This table reports the minimum optical phonon frequency, transverse speed of sound, Poisson's ratio and elastic constant C11 of 11 crystals of space group R3m, calculated with MACE-MPA-0 using MACE.

```
crystal      min. optical phonon at Γ (cm⁻¹)  transverse speed of sound (km/s)  Poisson's ratio  C11 (GPa)
In5AsP4                                35.99                               2.4             0.32      107.9
Al2Ga5As5P2                            36.14                               2.9             0.29      133.4
ScInS2                                 44.83                               2.3             0.26       73.6
Mg2Zn5O7                               45.80                               3.1             0.34      203.2
CoNi3Pd4                               46.46                               2.6             0.32      287.3
MnCdO2                                 66.01                               1.8             0.41      130.4
Al4AsP3                                73.47                               4.0             0.31      159.7
Y2ZnO4                                 79.74                               3.0             0.34      222.3
HfTiTa2Si4                             80.27                               2.9             0.26      207.0
MgSc2O4                                99.46                               4.0             0.32      222.3
WGeC2                                 110.22                               2.7             0.34      284.3
```

The lowest minimum optical phonon frequency is found for In5AsP4 (35.99 cm⁻¹), the highest minimum optical phonon frequency for WGeC2 (110.22 cm⁻¹). There is a general tendency for the minimum optical phonon frequency to be higher where the elastic constant C11 is higher. This does not hold for CoNi3Pd4 compared with HfTiTa2Si4. With a higher elastic constant C11, 287.3 GPa versus 207.0 GPa, CoNi3Pd4 nonetheless has a lower minimum optical phonon frequency, 46.46 cm⁻¹ versus 80.27 cm⁻¹. The tendency is also broken by Mg2Zn5O7 and MnCdO2, since Mg2Zn5O7, despite its higher elastic constant C11 (203.2 GPa, compared with 130.4 GPa for MnCdO2), has a minimum optical phonon frequency of 45.80 cm⁻¹, which is lower than the 66.01 cm⁻¹ of MnCdO2. Despite nearly equal elastic constant C11 (203.2 GPa for Mg2Zn5O7, 207.0 GPa for HfTiTa2Si4), these two crystals differ clearly in minimum optical phonon frequency (45.80 cm⁻¹ and 80.27 cm⁻¹).